Crystals that contain titanium: bulk modulus and density

We calculate the bulk modulus and density of 6 crystals that contain titanium with PBEsol in GPAW and collect the values in the table below.

```
crystal             bulk modulus (GPa)  density (g/cm³)
TiAl2Ag (P4/mmm)                118.53            5.486
TiTaGe2 (R-3m)                  140.31            9.035
Ti3Pd (Cu3Au type)              145.65            6.573
Mg4TiSnO8 (F-43m)               155.22            4.252
TiS (I4_1md)                    159.91            4.637
Ti3SiC2 (P6_3/mmc)              198.35            4.599
```

TiTaGe2 has the highest density in the table, 9.035 g/cm³, and Mg4TiSnO8 the lowest, 4.252 g/cm³. Crystals with a higher density mostly have a lower bulk modulus. TiTaGe2 breaks the pattern relative to TiAl2Ag. Its density is higher (9.035 g/cm³ against 5.486 g/cm³), and still its bulk modulus is higher (140.31 GPa against 118.53 GPa). Compare TiS and Ti3SiC2: similar densities (4.637 g/cm³, 4.599 g/cm³), clearly different bulk moduli (159.91 GPa, 198.35 GPa).